Mean nearest-neighbour distance and density of crystals of space group P3m1 that contain sulfur

Below are the mean nearest-neighbour distance and density of 11 crystals of space group P3m1 that contain sulfur. All values come from rev-vdW-DF2 calculations run in VASP.

| crystal | mean nearest-neighbour distance (Å) | density (g/cm³) |
|---|---|---|
| PtW3Se3S5 | 2.456 | 8.275 |
| ReMoSe2S2 | 2.448 | 7.406 |
| VWSe3S | 2.473 | 7.122 |
| HfSeS | 2.586 | 6.854 |
| MoTeS | 2.552 | 6.633 |
| HgPbSeS | 2.687 | 6.575 |
| Mo4Te3SeS4 | 2.511 | 6.483 |
| Nb2Mo2Se7S | 2.551 | 6.370 |
| TaMo3Se3S5 | 2.470 | 6.254 |
| NbSn4Se2S8 | 2.592 | 4.759 |
| Ti4SeS7 | 2.430 | 3.515 |

The highest density in the table belongs to PtW3Se3S5, at 8.275 g/cm³, and the lowest to Ti4SeS7, at 3.515 g/cm³. The density and the mean nearest-neighbour distance show no clear relation in this table.